# Table of volume per atom, formation energy and band gap for crystals that contain silicon

Listed here are the volume per atom, formation energy and band gap of 15 crystals that contain silicon. Each value was computed with vdW-DF in SIESTA 5.4.2.

```
crystal    structure  volume per atom (Å³)  formation energy (eV/atom)  band gap (eV)
SiO2          P3_221                12.614                     -2.7158           5.79
SiO2        I4_1/amd                 9.053                     -2.5112           5.48
Si2N2O        Cmc2_1                12.160                     -1.6435           5.21
Si3N4         P6_3/m                10.863                     -1.1523           4.26
SiGeO4            C2                15.406                     -2.2494           3.93
Si2SnO6           C2                14.213                     -2.2206           2.89
HfSiO4          Cmmm                10.633                     -3.1512           1.89
TiSiO4          Cmmm                 9.588                     -3.0294           1.09
SiGe        wurtzite                23.248                      0.0680           0.43
MgSi2GeN4        I-4                12.063                     -0.7501           0.32
ZrSi2           Cmcm                17.668                     -0.5074           0.00
HfSi2           Cmcm                17.151                     -0.4012           0.00
NbSi2           Cmcm                15.922                     -0.2157           0.00
MoSi2C3         P3m1                11.727                      0.0481           0.00
WSi2C3          P3m1                11.721                      0.0627           0.00
```

Crystals with a larger band gap mostly have a lower formation energy. Si2N2O and TiSiO4 go against this. The band gap of Si2N2O is larger, 5.21 eV against 1.09 eV. Yet its formation energy is higher, -1.6435 eV/atom against -3.0294 eV/atom. SiGe and ZrSi2 break the tendency too. SiGe has the larger band gap, 0.43 eV against 0.00 eV. Yet its formation energy is higher: 0.0680 eV/atom against -0.5074 eV/atom. The table can be split by whether the crystals contain oxygen. The 7 that do have a mean band gap of 3.75 eV. The others have a mean of 0.63 eV.